### Minimum direct gap and mean nearest-neighbour distance of single layers

Below you find the minimum direct gap and mean nearest-neighbour distance of 9 single layers. None of these values were measured. They were calculated with PBE in VASP.

```
crystal     minimum direct gap (eV)  mean nearest-neighbour distance (Å)
AlGaIn4Te6                    1.476                               2.7162
GaIn3S4                       1.805                               2.4739
InBiS3                        1.830                               2.5789
TlTeCl                        1.128                               2.6664
YGeSbTe4                      0.752                               2.9747
GaBi2SbTe6                    0.645                               2.9565
InSnBiTe4                     0.669                               3.0695
ZrHfTiS6                      1.117                               2.4798
WMo2S6                        1.701                               2.4125
```

Now compare the minimum direct gap with the mean nearest-neighbour distance. Crystals with a larger minimum direct gap mostly have a smaller mean nearest-neighbour distance. This is a tendency, not a strict rule. Be careful with this trend. For AlGaIn4Te6, the minimum direct gap is 1.476 eV and the mean nearest-neighbour distance is 2.7162 Å. For ZrHfTiS6, the minimum direct gap is 1.117 eV and the mean nearest-neighbour distance is 2.4798 Å. Here the larger minimum direct gap comes with a mean nearest-neighbour distance that is larger. InBiS3 and WMo2S6 give a further exception. Look first at the minimum direct gap. InBiS3 has 1.830 eV, and WMo2S6 has 1.701 eV. Now look at the mean nearest-neighbour distance. InBiS3 has 2.5789 Å, and WMo2S6 has 2.4125 Å. So the mean nearest-neighbour distance of InBiS3 is larger, even though its minimum direct gap is larger.